Using PBE calculations run in Quantum ESPRESSO 7.5, the surface energy, electron affinity and ionisation energy were determined for 11 films with (001) faces. The results are shown below.

```
crystal       crystal structure    film  surface energy (J/m²)  electron affinity (eV)  ionisation energy (eV)
HfSiO4(001)              I4_1/a   5.3 Å                   0.86                    2.99                   7.369
ZnF2(001)                rutile   6.3 Å                   0.54                    4.45                   8.301
MgF2(001)                rutile  10.8 Å                   0.95                    1.87                   7.877
GeTe(001)                  Pnma   6.4 Å                   0.30                    4.16                   4.786
Li2SO4(001)              P2_1/c   8.0 Å                   0.23                    1.25                   6.951
Ba2HfO4(001)             I4/mmm  20.3 Å                   0.50                    0.94                   3.621
RuTe2(001)                 Pa-3   6.5 Å                   0.79                    4.43                   4.758
PtSnSe(001)               P2_13  12.7 Å                   0.74                    4.63                   5.056
Hg(001)                     bcc   7.6 Å                   0.08                    3.95                   5.339
TlCl(001)             rock salt   9.8 Å                   0.08                    2.70                   5.587
Sc2AlN3(001)             I4/mmm  19.6 Å                   0.89                    2.95                   3.121
```

No clear relation between the surface energy and the electron affinity is apparent in this table.